### Point defects in crystals that contain nitrogen: distance to the site's neighbours, maximum gap near the Fermi level and change in volume per atom

The table lists the distance to the site's neighbours, maximum gap near the Fermi level and change in volume per atom of 10 point defects in crystals that contain nitrogen, calculated with r2SCAN in VASP 6.6.1.

| crystal | crystal structure | defect | mean distance to neighbours (Å) | max. gap near the Fermi level (eV) | change in volume (%) |
|---|---|---|---|---|---|
| Sc4InN5 | I4/mmm | Cd-doped, cell of 50 atoms | 2.37 | 0.41 | 0.264 |
| YSc6N7 | C2/m | 7.14% S | 2.46 | 0.48 | 3.372 |
| Sc3InN4 | I4/mmm | Ge-doped, cell of 32 atoms | 2.21 | 0.60 | -1.272 |
| YN | rock salt | O-doped, cell of 32 atoms | 2.48 | 0.64 | -0.523 |
| Sr6GaN5 | P6_3/mcm | O-doped, cell of 24 atoms | 1.94 | 0.72 | 0.020 |
| InAlN2 | P3m1 | O-doped, cell of 36 atoms | 2.11 | 1.04 | 0.740 |
| Zn6WTeN8 | Pm | 12.5% C | 2.03 | 1.44 | 0.928 |
| As2PN5 | Cm | 12.5% Ge | 1.82 | 2.34 | 0.513 |
| AlN | wurtzite | Cd-doped, cell of 72 atoms | 2.17 | 4.16 | 1.372 |
| BN | zinc blende | In-doped, cell of 54 atoms | 1.91 | 4.50 | 5.306 |

- The maximum gap near the Fermi level and the distance to the site's neighbours tend to move in opposite directions: a larger maximum gap near the Fermi level usually comes with a smaller distance to the site's neighbours.
- Cd-doped AlN and O-doped Sr6GaN5 go against this tendency. Cd-doped AlN has the larger maximum gap near the Fermi level (4.16 eV against 0.72 eV), yet its distance to the site's neighbours is larger: 2.17 Å against 1.94 Å.
- O-doped YN is another exception: it has the larger maximum gap near the Fermi level (0.64 eV against 0.41 eV for Cd-doped Sc4InN5), yet its distance to the site's neighbours is larger (2.48 Å against 2.37 Å).
- O-doped YN has the largest distance to the site's neighbours in the table, 2.48 Å, and As2PN5 with 12.5% Ge has the smallest distance to the site's neighbours, 1.82 Å.
- Averaged over the 3 crystals that contain scandium, the distance to the site's neighbours is 2.35 Å. For the rest it is 2.07 Å.